The table lists the density and formation energy of 14 crystals of space group P4/mmm, calculated with PBEsol in VASP. The mean atomic mass is not a calculated result. It follows from the formula.

```
crystal     density (g/cm³)  formation energy (eV/atom)  mean atomic mass (u)
Mg2ZnCuO4             5.346                      -1.904                  30.2
LaSc2AlO6             4.539                      -2.585                  35.2
Al4CuRu               4.607                      -0.273                  45.4
KNb4O5F               5.925                      -2.441                  46.3
Al6Co5Rh              6.684                      -0.699                  46.6
Ba2Na3LaO6            4.495                      -1.854                  48.2
AlCdNi6C2             8.008                      -0.167                  51.6
Sr2HfRuO6             7.116                      -2.669                  55.1
Ti3Cu2Mo              7.006                      -0.097                  61.1
Ba2ScBiO6             6.979                      -2.470                  62.5
NbCo6Mo               9.973                      -0.142                  67.8
Ba3ZrPb2O9            7.681                      -2.337                  70.8
Cd7Ge                 8.552                       0.064                 107.4
SnPb3Te3S             7.743                      -0.359                 144.4
```

Where the mean atomic mass is higher, the density is mostly higher too. Ba2Na3LaO6 and Mg2ZnCuO4 go against this: Ba2Na3LaO6 has the higher mean atomic mass (48.2 u against 30.2 u), yet its density is lower (4.495 g/cm³ against 5.346 g/cm³). Ba2Na3LaO6 has heavier atoms than Mg2ZnCuO4, yet it is less dense. The reason is the volume per atom, which is 17.81 Å³ for Ba2Na3LaO6 and only 9.38 Å³ for Mg2ZnCuO4. Likewise, Ba2ScBiO6 and AlCdNi6C2 do not follow the pattern. Ba2ScBiO6 has the higher mean atomic mass, 62.5 u against 51.6 u. Its density, however, is lower than the one obtained for AlCdNi6C2: 6.979 g/cm³ compared with 8.008 g/cm³. The heavier atoms of Ba2ScBiO6 would by themselves raise its density, but each occupies 14.86 Å³ against 10.69 Å³ in AlCdNi6C2, and this makes Ba2ScBiO6 the less dense crystal. The density ranges from 4.495 g/cm³ for Ba2Na3LaO6 to 9.973 g/cm³ for NbCo6Mo.